**Calculated formation energy and density of states at the Fermi level for crystals that contain boron**

Take 7 crystals that contain boron. Their formation energy and density of states at the Fermi level were worked out with LDA in CP2K 2026.2, and that is what the table shows. We didn't calculate the mean atomic mass. You can read it off the chemical formula.

<table>
<tr><th>crystal</th><th>structure</th><th>formation energy (eV/atom)</th><th>DOS at the Fermi level (states/eV per atom)</th><th>mean atomic mass (u)</th></tr>
<tr><td>B2SbN</td><td>P3m1</td><td>0.61</td><td>0.20</td><td>39.3</td></tr>
<tr><td>ScBAs2</td><td>P3m1</td><td>-0.09</td><td>0.63</td><td>51.4</td></tr>
<tr><td>MgB2</td><td>P6/mmm</td><td>-0.05</td><td>0.23</td><td>15.3</td></tr>
<tr><td>ScBP2</td><td>P3m1</td><td>-0.28</td><td>0.60</td><td>29.4</td></tr>
<tr><td>TiB2</td><td>P6/mmm</td><td>-1.17</td><td>0.13</td><td>23.2</td></tr>
<tr><td>AlB2</td><td>P6/mmm</td><td>-0.07</td><td>0.12</td><td>16.2</td></tr>
<tr><td>ScBSb2</td><td>P3m1</td><td>0.17</td><td>0.81</td><td>74.8</td></tr>
</table>

Looking across the table, a higher density of states at the Fermi level tends to come with a higher mean atomic mass. An exception is MgB2: its density of states at the Fermi level is higher than that of TiB2 (0.23 states/eV per atom against 0.13 states/eV per atom), yet its mean atomic mass is lower (15.3 u against 23.2 u). Of the crystals here, 3 contain scandium. Their mean density of states at the Fermi level is 0.68 states/eV per atom, against 0.17 states/eV per atom for the others. If you run down the column, ScBSb2 has the highest density of states at the Fermi level at 0.81 states/eV per atom, and AlB2 has the lowest at 0.12 states/eV per atom. In ScBP2 0.60 states/eV per atom, ScBAs2 0.63 states/eV per atom, ScBSb2 0.81 states/eV per atom, one element steps down its group while the rest stay put, and each step raises the density of states at the Fermi level.